Using the unnamed code with r2SCAN+rVV10, I calculated the substitution energy, gap between filled and empty levels and distance to the site's neighbours of 12 point defects in crystals that contain oxygen, as listed below.

| crystal | crystal structure | defect | substitution energy (eV) | gap between filled and empty levels (eV) | mean distance to neighbours (Å) |
|---|---|---|---|---|---|
| SrTiO3 | I4/mcm | Ta-doped, cell of 40 atoms | 6.294 | 0.000 | 2.63 |
| ScTaPb2O6 | Pmm2 | Sn-doped, cell of 40 atoms | 0.347 | 2.661 | 2.54 |
| LiO | P6_3/mmc | Na-doped, cell of 72 atoms | 0.896 | 2.793 | 2.22 |
| ZnGa2O4 | spinel | Bi-doped, cell of 28 atoms | 4.768 | 0.000 | 2.20 |
| GaAgO2 | Pna2_1 | Pb-doped, cell of 32 atoms | 3.479 | 0.000 | 2.16 |
| AlAgO2 | P6_3/mmc | Tl-doped, cell of 32 atoms | 8.512 | 1.527 | 2.16 |
| GeSnO4 | Cmmm | In-doped, cell of 24 atoms | 2.155 | 0.000 | 2.12 |
| WMoO6 | Pm | F-doped, +3% biaxial strain in the (001) plane, cell of 32 atoms | −0.903 | 0.000 | 2.06 |
| PbTiO3 | P4mm | Mg-doped, cell of 40 atoms | 5.727 | 0.000 | 2.03 |
| YGaO3 | Pnma | Ge-doped, cell of 40 atoms | 3.281 | 0.000 | 2.01 |
| Mg3Zn2CdO6 | P31m | Li-doped, cell of 36 atoms | 1.196 | 0.000 | 1.95 |
| Ta2O5 | C2/c | Ge-doped, cell of 28 atoms | 7.197 | 0.703 | 1.90 |

In this table the distance to the site's neighbours and the substitution energy showed no clear relation. Of all the crystals in the table, Tl-doped AlAgO2 came out with the highest substitution energy, 8.512 eV, while F-doped WMoO6 came out with the lowest substitution energy, −0.903 eV. A close pair in distance to the site's neighbours was Na-doped LiO and Bi-doped ZnGa2O4, at 2.22 Å and 2.20 Å. Their substitution energy was not close at all: 0.896 eV and 4.768 eV.